For 12 films that contain sodium, I give the surface energy and band gap below. These are calculated values, obtained with PBEsol as implemented in SIESTA 5.4.2.

| crystal | crystal structure | film | surface energy (J/m²) | band gap (eV) |
|---|---|---|---|---|
| Na2CdFeAs2(001) | P-4m2 | 7.2 Å | 0.30 | 0.000 |
| NaCoO2(010) | Pmmn | 6.5 Å | 0.53 | 0.000 |
| NaCuSe(100) | P4/nmm | 4.0 Å | 0.57 | 0.298 |
| Na2In3AgS6(010) | C2/m | 5.7 Å | 0.69 | 0.548 |
| NaAgO(110) | I4/mmm | 13.2 Å | 0.42 | 1.479 |
| Cs2NaScI6(110) | Fm-3m | 16.8 Å | 0.16 | 2.090 |
| NaHO(010) | P2_1/m | 8.4 Å | 0.49 | 2.975 |
| Na2PtH6(111) | Fm-3m | 12.5 Å | 0.22 | 3.620 |
| Na2SO4(010) | Fddd | 4.9 Å | 0.37 | 4.746 |
| K2Na3Cl5(100) | I4/mmm | 4.2 Å | 0.29 | 5.045 |
| NaCl(001) | rock salt | 14.0 Å | 0.20 | 5.200 |
| NaClO4(001) | Cmcm | 10.7 Å | 0.16 | 5.647 |

The 3 crystals that contain chlorine have a mean surface energy of 0.22 J/m². The others average 0.42 J/m². Crystals with a higher surface energy mostly have a smaller band gap, though not in every case. K2Na3Cl5(100) and Cs2NaScI6(110) do not fit the tendency. With 0.29 J/m² against 0.16 J/m², K2Na3Cl5(100) has the higher surface energy, while its band gap of 5.045 eV is larger than the 2.090 eV of Cs2NaScI6(110). Likewise, NaHO(010) and Na2CdFeAs2(001) do not follow the pattern. The higher surface energy belongs to NaHO(010) (0.49 J/m² vs. 0.30 J/m² for Na2CdFeAs2(001)), while the band gap of NaHO(010), 2.975 eV, is larger than that of Na2CdFeAs2(001), 0.000 eV.